# Maximum gap near the Fermi level, distance to the site's neighbours and change in volume per atom for a set of point defects in crystals that contain aluminium

For 10 point defects in crystals that contain aluminium, the table gives the maximum gap near the Fermi level, distance to the site's neighbours and change in volume per atom. These are calculated values, obtained with r2SCAN in VASP 6.6.1.

| crystal | crystal structure | defect | max. gap near the Fermi level (eV) | mean distance to neighbours (Å) | change in volume (%) |
|---|---|---|---|---|---|
| AlGa4As5 | I-4 | Be-doped, cell of 40 atoms | 1.4 | 2.2855 | −1.44 |
| Sc2AlInN4 | I-4m2 | Ga-doped, cell of 32 atoms | 1.9 | 2.2426 | −1.09 |
| Al2Ga3InP6 | P3m1 | 11.1% Si | 0.9 | 2.2920 | −0.38 |
| Y3Al2InN6 | P31m | 8.33% O | 1.2 | 2.2028 | 0.12 |
| Sc2Al2In3N7 | R3m | 4.76% O | 2.0 | 2.2912 | 0.32 |
| Al2AsP | Cm | Sn-doped, cell of 36 atoms | 1.8 | 2.5705 | 0.98 |
| Al4As3P | Amm2 | Ge-doped, cell of 32 atoms | 1.4 | 2.4685 | 1.06 |
| Sc3AlN4 | R-3m | 8.33% Cd | 1.1 | 2.3402 | 1.06 |
| Al2GaIn2Sb5 | Imm2 | Sn-doped, cell of 30 atoms | 0.5 | 2.8704 | 1.09 |
| AlGa2Sb3 | Cm | 16.7% Te | 0.5 | 2.7648 | 2.41 |

Of all entries, Sn-doped Al2GaIn2Sb5 has the largest distance to the site's neighbours (2.8704 Å) and Y3Al2InN6 with 8.33% O has the smallest distance to the site's neighbours (2.2028 Å). Crystals with a larger distance to the site's neighbours tend to have a larger change in volume per atom as well, though the trend has exceptions. There are exceptions, Be-doped AlGa4As5 among them. Its distance to the site's neighbours (2.2855 Å) is larger than that of Y3Al2InN6 with 8.33% O (2.2028 Å), while its change in volume per atom (−1.44 %) is smaller than that of Y3Al2InN6 with 8.33% O (0.12 %). Be-doped AlGa4As5 and Sc2Al2In3N7 with 4.76% O are almost equal in distance to the site's neighbours, at 2.2855 Å and 2.2912 Å. In change in volume per atom they are clearly apart, at −1.44 % and 0.32 %. For the 4 entries that contain nitrogen, the distance to the site's neighbours averages 2.2692 Å. For all other entries the average is 2.5419 Å.